Crystals that contain vanadium: density, volume per atom and formation energy

The table below gives the density, volume per atom and formation energy of 11 crystals that contain vanadium, calculated with LDA in VASP.

\begin{tabular}{lrrr}
\hline
crystal & density (g/cm³) & volume per atom (Å³) & formation energy (eV/atom) \\
\hline
ZrVSi2 (Pmn2\_1) & 5.561 & 14.8 & -0.694 \\
VNiSi (half-Heusler) & 5.882 & 13.0 & -0.370 \\
V3Co (Pm-3n) & 7.454 & 11.8 & -0.238 \\
Hf2VWO8 (Cmmm) & 8.764 & 11.4 & -3.137 \\
VMo3N2 (C2/m) & 9.008 & 11.3 & -0.743 \\
VWN2 (P3m1) & 9.996 & 10.9 & -0.831 \\
Ta5VN6 (P-6) & 13.402 & 10.7 & -1.520 \\
TaVC2 (P4/mmm) & 10.750 & 9.9 & -0.528 \\
NbVC2 (P4/mmm) & 7.070 & 9.9 & -0.495 \\
VW3CN3 (P3m1) & 14.148 & 9.6 & -0.682 \\
Ti3V2CN4 (R-3m) & 5.891 & 8.8 & -1.701 \\
\hline
\end{tabular}

In terms of formation energy, V3Co (-0.238 eV/atom) and Hf2VWO8 (-3.137 eV/atom) mark the two ends of the range. In this table the volume per atom and the formation energy vary without any obvious connection to one another. Although the volume per atom of Hf2VWO8 (11.4 Å³) is close to that of VMo3N2 (11.3 Å³), their formation energies differ markedly: -3.137 eV/atom against -0.743 eV/atom. If the table is divided according to whether the crystals contain tungsten, the 3 that do have a mean formation energy of -1.550 eV/atom and the rest -0.786 eV/atom.